A table of 12 crystals that contain platinum is given below, with the density and maximum atomic spin moment of each. These quantities were computed with LDA, and GPAW was used for the calculations.

| crystal | density (g/cm³) | max. spin moment of an atom (μB) |
|---|---|---|
| MnPt3 (Cu3Au type) | 18.8 | 3.4 |
| MnFeNi4Pt2 (Pmmm) | 13.1 | 3.1 |
| FePd3Pt4 (P-4m2) | 17.0 | 3.0 |
| MnGaPt (P6_3/mmc) | 12.9 | 3.0 |
| FePt3 (Cu3Au type) | 19.1 | 3.0 |
| FeNi3Pt4 (P-4m2) | 16.6 | 2.8 |
| FeNi4PdPt2 (Pmmm) | 13.7 | 2.7 |
| CrPt5 (Cmmm) | 20.0 | 2.1 |
| CoPt (NiAs type) | 16.5 | 1.8 |
| CoPt (P4/mmm) | 16.8 | 1.7 |
| AlCoPt (half-Heusler) | 10.1 | 1.5 |
| NiPt (WC type) | 16.6 | 0.8 |

A clear link between density and maximum atomic spin moment is not apparent in this set of crystals. The maximum atomic spin moment ranges from 0.8 μB for NiPt to 3.4 μB for MnPt3.